The table lists defect formation energy, outward shift of the neighbours and maximum shift of a host atom for 15 point defects in crystals that contain gallium, calculated with SevenNet-l3i5 in SevenNet.

```
crystal,crystal structure,defect,defect formation energy (eV),mean outward shift of neighbours (Å),max. shift of a host atom (Å)
Al2GaN3,P3m1,"N vacancy (next to 1 Al and 3 Ga), cell of 23 atoms",4.4,-0.133,0.19
AlGaInAs3,P3m1,"Al-on-In antisite, cell of 24 atoms",-0.7,-0.132,0.16
GaCuSeS,Cc,"S-on-Se antisite, +0.75% biaxial strain in the (001) plane, cell of 32 atoms",-0.1,-0.110,0.16
ScGaN2,R-3m,"Ga-on-Sc antisite, +1% biaxial strain in the (0001) plane, cell of 28 atoms",3.8,-0.055,0.09
Al3Ga5As8,P3m1,"Ga vacancy (site 4 of 5), cell of 47 atoms",2.3,-0.279,0.32
Li3AlGa2O6,Cm,"O vacancy (site 2 of 4), cell of 35 atoms",2.7,0.158,0.38
Al5GaP6,Cm,"P vacancy (site 3 of 6), cell of 47 atoms",4.0,-0.275,0.42
ScAl2GaO6,R3,"O vacancy (site 2 of 2), cell of 39 atoms",6.0,-0.007,0.53
Ga2InBi3,P3m1,"Bi vacancy (next to 1 Ga and 3 In), cell of 23 atoms",1.2,-0.194,0.23
GaBi,zinc blende,"Bi-on-Ga antisite, cell of 32 atoms",0.4,0.318,0.32
GaAlN2,P3m1,"Al-on-Ga antisite (site 1 of 3), cell of 48 atoms",-1.9,-0.047,0.06
AlGa4As5,R3m,"Al-on-Ga antisite (site 3 of 4), cell of 40 atoms",-0.3,-0.008,0.01
Al2Ga2PN3,Pmm2,"Al-on-Ga antisite (next to 4 N), cell of 32 atoms",-1.9,-0.061,0.06
AlGa2InBiSbAs2,Pm,"Sb vacancy, cell of 31 atoms",1.5,-0.258,1.34
ScAl2Ga3N6,P3m1,"Sc-on-Al antisite (site 2 of 2), cell of 36 atoms",-0.5,0.159,0.18
```

Defect formation energy averages 3.1 eV over the 3 crystals that contain scandium and 1.0 eV over the remaining ones. Defect formation energy tends to be higher where maximum shift of a host atom is larger. One exception: the maximum shift of a host atom of the Bi-on-Ga antisite in GaBi is larger than that of the Ga-on-Sc antisite in ScGaN2, 0.32 Å against 0.09 Å, yet its defect formation energy, 0.4 eV, is lower than 3.8 eV. The defects are neutral. Their energies are for atoms exchanged with the pure elements.